## Results: lattice parameter a, transverse speed of sound and shear modulus of crystals of the Cu3Au type

This section reports the lattice parameter a, transverse speed of sound and shear modulus of 13 crystals of the Cu3Au type. The values were calculated with UPET 0.3.1, using PET-OMat-S.

```
crystal  a (Å)  transverse speed of sound (km/s)  shear modulus (GPa)
Ac3La    5.559                             1.025                  8.3
CoAg3    4.033                             1.627                 25.6
Al3Cu    3.918                             2.595                 26.9
Cu3Au    3.769                             1.859                 41.6
CuPd3    3.871                             2.089                 47.8
Ni3Cu    3.527                             2.948                 78.8
Pt3Ru    3.929                             2.054                 79.3
FePt3    3.907                             2.124                 80.5
TiPd3    3.923                             2.912                 85.7
TaRu3    3.896                             2.895                113.9
Co3W     3.591                             3.150                128.4
NiRu3    3.745                             3.518                141.7
ZrIr3    3.977                             2.959                154.4
```

When the crystals are compared in pairs, the one with the higher transverse speed of sound usually also has the higher shear modulus. This does not hold for Al3Cu compared with Pt3Ru. With a higher transverse speed of sound, 2.595 km/s versus 2.054 km/s, Al3Cu nonetheless has a lower shear modulus, 26.9 GPa versus 79.3 GPa. For Ni3Cu and FePt3, the tendency is not followed either. Ni3Cu is found to have the higher transverse speed of sound of the two (2.948 km/s and 2.124 km/s, respectively), whereas the shear modulus calculated for Ni3Cu (78.8 GPa) is lower than that calculated for FePt3 (80.5 GPa). TiPd3 and ZrIr3 have nearly the same transverse speed of sound (2.912 km/s and 2.959 km/s) but clearly different shear moduli (85.7 GPa and 154.4 GPa). The transverse speeds of sound range from 1.025 km/s for Ac3La to 3.518 km/s for NiRu3.